For 7 crystals of the Cu3Au type, the table gives the shear modulus, lattice parameter a, density and Debye temperature as calculated with PET-OMat-S. The calculations were run in UPET.

| crystal | shear modulus (GPa) | a (Å) | density (g/cm³) | elastic Debye temperature (K) |
|---|---|---|---|---|
| Fe3Ru | 105.92 | 3.5699 | 9.804 | 478 |
| ScPd3 | 51.60 | 4.0069 | 9.401 | 310 |
| Co3W | 128.36 | 3.5907 | 12.935 | 462 |
| AlNi3 | 83.92 | 3.5547 | 7.507 | 497 |
| YPd3 | 48.01 | 4.1256 | 9.652 | 286 |
| Rh3Ge | 77.49 | 3.8420 | 11.166 | 364 |
| LaPd3 | 45.07 | 4.2300 | 10.052 | 265 |

Looking down the columns, the crystals with the higher shear modulus usually also have the higher Debye temperature. This does not hold for Co3W and AlNi3. Although Co3W has a higher shear modulus, 128.36 GPa against 83.92 GPa, its Debye temperature of 462 K is lower than the 497 K of AlNi3. In the series ScPd3 51.60 GPa, YPd3 48.01 GPa, LaPd3 45.07 GPa, only one element changes, moving down a group of the periodic table, and the shear modulus falls at every step. Of all the crystals here, Co3W has the highest shear modulus (128.36 GPa), while LaPd3 has the lowest (45.07 GPa). Taking the 3 crystals that contain palladium on their own, their shear modulus averages 48.23 GPa, against 98.92 GPa for the rest.